The table lists the density, lattice parameter a and minimum direct gap of 6 crystals of space group Pm-3m that contain nitrogen, calculated with LDA in GPAW 26.7.0. The mean atomic mass is computed from the formula and is not an output of the calculations.

```
crystal,mean atomic mass (u),density (g/cm³),a (Å),minimum direct gap (eV)
Ca3PN,33.04,2.784,4.62,0.634
Ca3AsN,41.83,3.441,4.66,0.571
Ca3SbN,51.20,3.962,4.75,0.286
Sr3AsN,70.36,4.688,4.99,0.316
Ca3BiN,68.64,5.186,4.79,0.274
Sr3BiN,97.17,6.018,5.12,0.163
```

The order of the crystals is identical whether they are sorted by lattice parameter a or by mean atomic mass. For Ca3PN 4.62 Å, Ca3AsN 4.66 Å, Ca3SbN 4.75 Å, Ca3BiN 4.79 Å, where only one element changes down a group, each step gives a larger value of lattice parameter a. Of the crystals in the table, Sr3BiN has the largest lattice parameter a, at 5.12 Å, and Ca3PN has the smallest lattice parameter a, at 4.62 Å.